Given: the lattice parameter b, lattice parameter c and mean nearest-neighbour distance of 7 crystals of space group Pnma that contain platinum, as calculated with PET-MAD-S 1.6 in UPET.

| crystal | b (Å) | c (Å) | mean nearest-neighbour distance (Å) |
|---|---|---|---|
| Sc2Pt | 4.5205 | 8.16 | 2.6807 |
| PtGe | 3.7296 | 6.08 | 2.4987 |
| TiPtSi | 3.8257 | 7.31 | 2.4671 |
| ZrPtSi | 3.9293 | 7.57 | 2.5773 |
| YPt | 4.4596 | 5.58 | 2.8935 |
| PtSi | 3.5615 | 5.95 | 2.4305 |
| HfPtSi | 3.8962 | 7.52 | 2.5513 |

Of these, Sc2Pt has the largest lattice parameter b (4.5205 Å) and PtSi the smallest lattice parameter b (3.5615 Å). As a tendency, the lattice parameter b is larger where the mean nearest-neighbour distance is larger. PtGe and TiPtSi go against it. Although the mean nearest-neighbour distance of PtGe (2.4987 Å) is larger than that of TiPtSi (2.4671 Å), its lattice parameter b (3.7296 Å) is smaller than the 3.8257 Å of TiPtSi. The 4 crystals that contain silicon have a mean lattice parameter b of 3.8032 Å, the others one of 4.2366 Å.